Crystals that contain gold: computed density of states near the Fermi level and density

We calculate the density of states near the Fermi level and density of 10 crystals that contain gold with rev-vdW-DF2, using VASP 6.6.1, and collect the results in the table below.

<table>
<tr><th>crystal</th><th>structure</th><th>DOS within 0.2 eV of the Fermi level (states/eV per atom)</th><th>density (g/cm³)</th></tr>
<tr><td>LiTaAuCl6</td><td>R3</td><td>0.63</td><td>4.785</td></tr>
<tr><td>Y2AlAuTe5</td><td>P3m1</td><td>0.24</td><td>6.462</td></tr>
<tr><td>TlAuAsCl</td><td>P3m1</td><td>0.56</td><td>6.827</td></tr>
<tr><td>AlAuTeSe</td><td>P4/nmm</td><td>0.25</td><td>7.667</td></tr>
<tr><td>AuBIN</td><td>P3m1</td><td>0.26</td><td>7.718</td></tr>
<tr><td>AuN2</td><td>Fmmm</td><td>0.66</td><td>8.099</td></tr>
<tr><td>ScAuIN</td><td>R3m</td><td>0.04</td><td>8.378</td></tr>
<tr><td>BeAu2SiC2</td><td>P-6m2</td><td>0.37</td><td>9.536</td></tr>
<tr><td>TlAuO2</td><td>P4mm</td><td>0.73</td><td>11.635</td></tr>
<tr><td>Au5Sn</td><td>R32</td><td>0.28</td><td>16.544</td></tr>
</table>

The largest value of the density of states near the Fermi level belongs to TlAuO2 (0.73 states/eV per atom) and the smallest to ScAuIN (0.04 states/eV per atom). We find no clear connection between the density of states near the Fermi level and the density here.